## Calculated densities of states near the Fermi level for crystals that contain hafnium

In this example, GPAW and LDA were used to calculate the densities of states near the Fermi level for 12 crystals that contain hafnium, and the results are collected in the table below. One detail to keep in mind is that the crystal structures were relaxed with rev-vdW-DF2 before these calculations were made. Strictly speaking, the mean atomic mass is not a result of these calculations but a value that follows from the formula.

| crystal | mean atomic mass (u) | DOS within 0.2 eV of the Fermi level (states/eV per atom) |
|---|---|---|
| HfTeSe (P-6m2) | 128.4 | 0.362 |
| HfVTe4 (P2/m) | 123.3 | 0.613 |
| HfPbAsN (P3m1) | 118.7 | 0.375 |
| HfNbTe2Se2 (P2/m) | 114.1 | 0.561 |
| HfTaSe4 (P2/m) | 112.6 | 0.371 |
| HfWSnSe6 (P3m1) | 106.1 | 0.224 |
| Hf2TeSeS2 (P3m1) | 104.6 | 0.332 |
| HfMoTe2S2 (P3m1) | 99.0 | 0.418 |
| HfWTeS3 (P3m1) | 97.7 | 0.547 |
| HfSeS (P6_3mc) | 96.5 | 0.139 |
| HfVTe2S2 (P2/m) | 91.5 | 0.666 |
| HfSi2C3 (P3m1) | 45.1 | 0.239 |

- The highest density of states near the Fermi level belongs to HfVTe2S2, at 0.666 states/eV per atom. At the other end sits HfSeS, whose density of states near the Fermi level of 0.139 states/eV per atom is the lowest in the table.
- A first guess might be that density of states near the Fermi level and mean atomic mass go together, but in this table they show no clear relation.
- On average, the density of states near the Fermi level is 0.500 states/eV per atom for the 7 crystals that contain tellurium and 0.270 states/eV per atom for the remaining ones.

One caution: a calculation like this cannot show that all of these crystals can be made, and some of them exist only on paper.